**Crystals that contain copper: band gap and effective electron mass**

For 12 crystals that contain copper, the band gap and effective electron mass were calculated with TASK, using GPAW. The values are given in the table below. The geometries were taken from an earlier relaxation with HSE06. Unlike the other columns, the mean atomic mass was not calculated but derived from the formula. Whether each of these crystals can actually be made is not established by such calculations. Some are known only on paper.

```
crystal,structure,band gap (eV),mean atomic mass (u),electron mass (mₑ)
CuScO2,R-3m,2.954,35.12,0.7
ZnCuAgSiS4,I-4,2.309,49.14,0.3
AlCuSe2,I-42d,2.239,62.12,0.2
ScCuS2,R-3m,1.909,43.16,0.9
CaCu2GeSe2S2,C2,1.828,57.73,0.8
ScCuSe2,R-3m,1.663,66.61,0.9
MgCu2GeSe2S2,C2,1.358,55.76,0.3
CuAgHgSiS4,I-4,1.085,66.04,0.3
GaCuTe2,I-42d,1.081,97.12,0.1
CdCu2GeSe2S2,C2,0.922,66.77,0.2
Cu3P,ReO3 type,0.918,55.40,0.3
AlCuTe2,Ama2,0.846,86.43,0.2
```

As a rule, the crystals with the higher mean atomic mass are those with the smaller band gap. This does not hold for ScCuSe2 and Cu3P. The mean atomic mass of ScCuSe2 is higher (66.61 u against 55.40 u), but its band gap is larger (1.663 eV against 0.918 eV).